Here you find 12 crystals of space group C2 with their band gap, formation energy and mean nearest-neighbour distance, each calculated with LDA in CP2K.

```
crystal        band gap (eV)  formation energy (eV/atom)  mean nearest-neighbour distance (Å)
Cd2Sn2AsP3               0.3                     -0.0740                                 2.51
TiNiSi2Ge2               0.0                     -0.1108                                 2.51
Ga2In4Sb3As2P            0.0                     -0.1686                                 2.52
Al2Ga4SbAs4P             0.6                     -0.3529                                 2.43
GaAg2BSe2S2              1.1                     -0.3685                                 2.14
SnPbSeS                  0.0                     -0.4898                                 2.82
Al2GaAg3Se6              0.3                     -0.4948                                 2.45
SnC3O8                   3.1                     -1.2666                                 1.42
Ga4N3F3                  1.3                     -1.3686                                 1.94
Sn2CO6                   1.9                     -1.4277                                 1.62
SiC3O8                   6.7                     -1.5948                                 1.39
MgZn2CdO4                0.8                     -1.7315                                 1.96
```

Cd2Sn2AsP3 has the highest formation energy in the table, -0.0740 eV/atom, and MgZn2CdO4 has the lowest, -1.7315 eV/atom. As the formation energy rises, the mean nearest-neighbour distance tends to rise too. SnC3O8 does not fit this tendency: its formation energy is higher than that of MgZn2CdO4 (-1.2666 eV/atom against -1.7315 eV/atom), yet its mean nearest-neighbour distance is smaller, 1.42 Å against 1.96 Å. The trend also fails for Cd2Sn2AsP3 and SnPbSeS. Here Cd2Sn2AsP3 reaches a higher formation energy than SnPbSeS does (-0.0740 eV/atom and -0.4898 eV/atom), while the mean nearest-neighbour distance of Cd2Sn2AsP3 is smaller than that of SnPbSeS (2.51 Å and 2.82 Å). If you average the formation energy over the 4 crystals that contain oxygen, you get -1.5051 eV/atom. For the remaining crystals you get -0.4285 eV/atom.